Computed longitudinal speed of sound and shear modulus for selected crystals that contain cadmium

For this exercise, the longitudinal speed of sound and shear modulus of 17 crystals that contain cadmium were calculated with PET-OMat-S, using UPET 0.3.1, and collected in the table below.

```json
[
  {"crystal": "ZnCd3Te3Se", "structure": "R3m", "longitudinal speed of sound (km/s)": 3.270, "shear modulus (GPa)": 15.0},
  {"crystal": "CdSn3Te4", "structure": "Pm-3m", "longitudinal speed of sound (km/s)": 3.255, "shear modulus (GPa)": 21.0},
  {"crystal": "CdSnAs2", "structure": "P-4m2", "longitudinal speed of sound (km/s)": 3.568, "shear modulus (GPa)": 18.4},
  {"crystal": "CdAs2O6", "structure": "P-31m", "longitudinal speed of sound (km/s)": 6.028, "shear modulus (GPa)": 59.1},
  {"crystal": "Zn4CdO5", "structure": "I-4m2", "longitudinal speed of sound (km/s)": 5.408, "shear modulus (GPa)": 35.3},
  {"crystal": "CdCo2O3", "structure": "P3m1", "longitudinal speed of sound (km/s)": 5.077, "shear modulus (GPa)": 24.3},
  {"crystal": "Cd12TeSe9S2", "structure": "Cm", "longitudinal speed of sound (km/s)": 3.535, "shear modulus (GPa)": 15.4},
  {"crystal": "MgZnCd2Te3Se", "structure": "Pm", "longitudinal speed of sound (km/s)": 3.428, "shear modulus (GPa)": 15.3},
  {"crystal": "GaInCdSiAs4", "structure": "I-4", "longitudinal speed of sound (km/s)": 4.356, "shear modulus (GPa)": 30.5},
  {"crystal": "V3CdN", "structure": "Pm-3m", "longitudinal speed of sound (km/s)": 5.897, "shear modulus (GPa)": 50.9},
  {"crystal": "CdIr3N", "structure": "Pm-3m", "longitudinal speed of sound (km/s)": 4.417, "shear modulus (GPa)": 64.5},
  {"crystal": "CaZnCd2O4", "structure": "P3m1", "longitudinal speed of sound (km/s)": 4.811, "shear modulus (GPa)": 20.1},
  {"crystal": "Al2CdS4", "structure": "spinel", "longitudinal speed of sound (km/s)": 5.815, "shear modulus (GPa)": 29.2},
  {"crystal": "Cs4CdPb3Br12", "structure": "Im-3m", "longitudinal speed of sound (km/s)": 2.616, "shear modulus (GPa)": 7.9},
  {"crystal": "ZnCdAs4", "structure": "F222", "longitudinal speed of sound (km/s)": 3.431, "shear modulus (GPa)": 19.9},
  {"crystal": "Cd4Bi6ICl", "structure": "C2", "longitudinal speed of sound (km/s)": 1.772, "shear modulus (GPa)": 5.0},
  {"crystal": "MnCdS2", "structure": "Cm", "longitudinal speed of sound (km/s)": 4.397, "shear modulus (GPa)": 15.8}
]
```

The table showed a tendency for the shear modulus to be higher in crystals whose longitudinal speed of sound was higher. One exception was Cd12TeSe9S2. Its longitudinal speed of sound of 3.535 km/s was higher than the 3.255 km/s of CdSn3Te4, but its shear modulus of 15.4 GPa was lower than the 21.0 GPa of CdSn3Te4.

Nearly equal longitudinal speeds of sound did not mean similar shear moduli: GaInCdSiAs4 and CdIr3N, at 4.356 km/s and 4.417 km/s, had shear moduli of 30.5 GPa and 64.5 GPa. At one end of the range stood CdIr3N, with a shear modulus of 64.5 GPa, the highest shear modulus in the table. At the other end stood Cd4Bi6ICl, with 5.0 GPa.